The band gaps in this table belong to 9 crystals of space group C2/m and result from calculations with HSE06@PBE in GPAW. The structures come from an earlier relaxation with PBE, not with the method used here. Note the difference in origin: the calculations give the other values, while the formula gives the mean atomic mass.

| crystal | band gap (eV) | mean atomic mass (u) |
|---|---|---|
| Si | 0.8 | 28.09 |
| RbAuBr3 | 1.3 | 104.43 |
| LiPSe2 | 0.4 | 48.96 |
| In2Ge2O7 | 3.4 | 44.26 |
| K4LiGaF8 | 6.9 | 27.50 |
| As2Te3 | 0.8 | 106.53 |
| K4LiInF8 | 6.3 | 30.72 |
| GeSn3O8 | 2.3 | 46.40 |
| K4LiAlF8 | 7.9 | 24.45 |

Of all entries, K4LiAlF8 shows the largest band gap (7.9 eV) and LiPSe2 the smallest (0.4 eV). In general, a larger band gap goes with a lower mean atomic mass in this table.

GeSn3O8 does not fit this tendency: its band gap is larger than that of Si (2.3 eV against 0.8 eV), yet its mean atomic mass is higher, 46.40 u against 28.09 u. Only one element changes in K4LiAlF8 7.9 eV, K4LiGaF8 6.9 eV, K4LiInF8 6.3 eV, moving down its group, and each step lowers the band gap. The 3 crystals that contain potassium have a mean band gap of 7.0 eV. The others average 1.5 eV.